### Distance to the site's neighbours and change in volume per atom for a set of point defects in crystals that contain nitrogen

This file holds distance to the site's neighbours and change in volume per atom for 18 point defects in crystals that contain nitrogen. The values come from r2SCAN calculations run in the unnamed code.

| crystal | crystal structure | defect | mean distance to neighbours (Å) | change in volume (%) |
|---|---|---|---|---|
| PaN | rock salt | Y-doped, cell of 54 atoms | 2.46 | -0.2 |
| Hf3InN4 | Pm-3m | Zr-doped, cell of 64 atoms | 2.33 | 0.1 |
| AcN | wurtzite | O-doped, cell of 48 atoms | 2.55 | 0.1 |
| HfN | rock salt | 6.25% Cd | 2.33 | 1.0 |
| TaMoN2 | P-3m1 | 4.17% P | 2.36 | 2.4 |
| ScN | P6_3/mmc | O-doped, cell of 32 atoms | 2.22 | -0.3 |
| Zr3HfTiN5 | R3m | 6.67% C | 2.26 | 0.5 |
| AlGa5P3N3 | P3m1 | Si-doped, cell of 36 atoms | 2.41 | 3.7 |
| AlGaPN | R3m | 7.69% Mg | 2.00 | -0.2 |
| MgGa2SiN4 | I-42m | Cd-doped, cell of 40 atoms | 2.18 | 1.9 |
| Sc5InN6 | P2/m | C-doped, cell of 24 atoms | 2.28 | 1.0 |
| AlGa7N8 | P3m1 | 3.57% Mg | 2.03 | 0.4 |
| Ti2N | rutile | 6.25% Hf | 2.16 | 1.7 |
| Mg3BN3 | P6_3/mmc | 25% Ge | 1.78 | 2.6 |
| AlIn3P3N | Amm2 | 16.7% Ge | 2.32 | 0.2 |
| SiN2 | Pa-3 | Bi-doped, cell of 48 atoms | 2.19 | 4.8 |
| B2PN | P3m1 | Si-doped, cell of 36 atoms | 1.93 | -0.1 |
| ScAlN2 | C2/m | S-doped, cell of 48 atoms | 2.36 | 2.6 |

The largest distance to the site's neighbours belongs to O-doped AcN (2.55 Å). The smallest distance to the site's neighbours belongs to Mg3BN3 with 25% Ge (1.78 Å). Knowing the distance to the site's neighbours of a crystal here does not help predict its change in volume per atom. Cd-doped MgGa2SiN4 and Bi-doped SiN2 have nearly the same distance to the site's neighbours (2.18 Å and 2.19 Å). Their change in volume per atom differs clearly: 1.9 % against 4.8 %.